### Crystals of three elements and their effective electron mass, effective hole mass and band gap

For 11 crystals of three elements, we compute the effective electron mass, effective hole mass and band gap with revPBE, using VASP 6.6.1, and collect the results in the table below. For the geometry, we rely on a prior relaxation with PBEsol. The column for mean atomic mass needs no calculation, since the formula alone determines it.

| crystal | electron mass (mₑ) | hole mass (mₑ) | band gap (eV) | mean atomic mass (u) |
|---|---|---|---|---|
| Ti3GeO8 (P2) | 1.60 | 1.780 | 2.235 | 28.7 |
| ZrSi3C4 (P3m1) | 1.30 | 2.099 | 0.778 | 27.9 |
| Ga7As3P4 (R3) | 0.08 | 0.172 | 1.372 | 59.8 |
| ZrSiC2 (R3m) | 0.49 | 0.787 | 1.027 | 35.8 |
| Si3GeO8 (P2) | 0.42 | 1.055 | 4.361 | 23.7 |
| Al2AsP (Ima2) | 0.31 | 0.309 | 1.315 | 40.0 |
| Al2AsP (R3m) | 0.33 | 0.291 | 1.432 | 40.0 |
| Sc2ZnO4 (spinel) | 0.45 | 0.965 | 3.129 | 31.3 |
| Y2Si2O7 (P2_1/m) | 0.49 | 4.242 | 5.499 | 31.5 |
| Al2AsP (F-43m) | 0.32 | 0.294 | 1.476 | 40.0 |
| Al2AsP (Pm) | 0.32 | 0.302 | 1.357 | 40.0 |

Most crystals follow one pattern here: the higher the mean atomic mass, the smaller the effective hole mass. Compared with Si3GeO8, Y2Si2O7 goes against the trend. It has a higher mean atomic mass, 31.5 u instead of 23.7 u, and still its effective hole mass of 4.242 mₑ is larger than the 1.055 mₑ of Si3GeO8. Sc2ZnO4 and Y2Si2O7 have nearly the same mean atomic mass (31.3 u and 31.5 u), but their effective hole masses differ clearly (0.965 mₑ and 4.242 mₑ).